Mean nearest-neighbour distance and band gap for a set of sheets that contain selenium: calculated values

This section reports calculated mean nearest-neighbour distance and band gap for 11 sheets that contain selenium. All values were obtained with r2SCAN+D3(BJ) as implemented in the unnamed plane-wave code.

```
crystal,form,mean nearest-neighbour distance (Å),band gap (eV)
W2Mo3Se7S3,2 layers,2.466,1.262
Zr2HfSe6,2 layers,2.674,0.799
NbWSe2S2,2 layers,2.459,0.000
InSe,single layer,2.644,2.038
Hf3Se5S,2 layers,2.622,0.963
ScSiSe3,4 layers,2.366,1.500
ScSbTe2Se,single layer,2.852,1.220
TiPt2Se3S3,single layer,2.447,0.338
Sn4Se5S3,3 layers,2.634,1.060
Sn3TeSe8,single layer,2.723,0.578
BiSe2,2 layers,2.574,1.223
```

The band gap ranges from 0.000 eV for NbWSe2S2 to 2.038 eV for InSe. Sorting the crystals by band gap does not bring out any consistent trend in the mean nearest-neighbour distance. For the 5 crystals that contain sulfur, the band gap averages 0.725 eV. The corresponding figure for the other crystals is 1.226 eV.